## Calculated surface energy, minimum direct gap and electron affinity for films with (11-20) faces

PBEsol calculations in the unnamed code supply the surface energy, minimum direct gap and electron affinity for the 7 films with (11-20) faces of this table.

| crystal | crystal structure | film | surface energy (J/m²) | minimum direct gap (eV) | electron affinity (eV) |
|---|---|---|---|---|---|
| In4AsP3(11-20) | R3m | 6.3 Å | 0.686 | 0.8 | 4.6 |
| Si2Ge3C(11-20) | P3m1 | 3.7 Å | 0.743 | 0.8 | 4.3 |
| Zn3HgS4(11-20) | P3m1 | 9.6 Å | 0.359 | 1.7 | 4.2 |
| Mg2ZnCdO4(11-20) | P3m1 | 6.7 Å | 1.063 | 1.6 | 4.1 |
| Ga2In2AsN3(11-20) | R3m | 3.5 Å | 0.682 | 1.7 | 3.9 |
| Ga4InP5(11-20) | R3m | 3.9 Å | 0.643 | 2.0 | 3.8 |
| AlInSbAs(11-20) | P3m1 | 4.3 Å | 0.468 | 1.7 | 3.7 |

At 4.6 eV, the electron affinity of In4AsP3(11-20) is the largest in the table. That of AlInSbAs(11-20), at 3.7 eV, is the smallest. In most cases, a crystal with a larger electron affinity has a smaller minimum direct gap. Compared with Mg2ZnCdO4(11-20), Zn3HgS4(11-20) has the larger electron affinity (4.2 eV against 4.1 eV) and still the larger minimum direct gap (1.7 eV against 1.6 eV).